This table brings together 9 point defects in crystals that contain tungsten and reports their gap between filled and empty levels, maximum shift of a host atom and defect formation energy, which we compute with PBE in GPAW 26.7.0.

```
crystal   crystal structure                                                     defect  gap between filled and empty levels (eV)  max. shift of a host atom (Å)  defect formation energy (eV)
HfAg2WS6                 R3          Hf-on-Ag antisite (6-fold site), cell of 30 atoms                                      0.00                           0.47                          -4.3
W2MoSi6                C222                               Mo vacancy, cell of 35 atoms                                      0.00                           0.12                           2.5
WSi2                 P6_222                           H interstitial, cell of 28 atoms                                      0.00                           0.16                           2.1
CaWO4                I4_1/a                               Ca vacancy, cell of 23 atoms                                      0.00                           0.22                          10.7
WMoS4                     –                        Mo vacancy, sheet, cell of 35 atoms                                      0.21                           0.08                           6.8
W2MoS6                    –  S vacancy (next to 2 Mo and 1 W), sheet, cell of 26 atoms                                      0.92                           0.07                           2.8
NbReWS6                   –  S vacancy (next to 2 Nb and 1 W), sheet, cell of 26 atoms                                      1.04                           0.08                           2.7
WSeS                      –           S vacancy (site 2 of 3), sheet, cell of 26 atoms                                      1.18                           0.09                           2.9
WTeSe                     –                 Te-on-Se antisite, sheet, cell of 36 atoms                                      1.36                           0.08                           0.6
```

The maximum shift of a host atom ranges from 0.07 Å for the S vacancy in W2MoS6 to 0.47 Å for the Hf-on-Ag antisite in HfAg2WS6. A larger gap between filled and empty levels usually goes with a smaller maximum shift of a host atom, although the trend is not strict. Compare the S vacancy in WSeS with the Mo vacancy in WMoS4: the gap between filled and empty levels of the S vacancy in WSeS, 1.18 eV, exceeds that of the Mo vacancy in WMoS4, 0.21 eV, yet the maximum shift of a host atom of the S vacancy in WSeS, 0.09 Å, is larger than the 0.08 Å of the Mo vacancy in WMoS4. The calculations treat the defects as neutral and take the pure elements as the source and sink of exchanged atoms.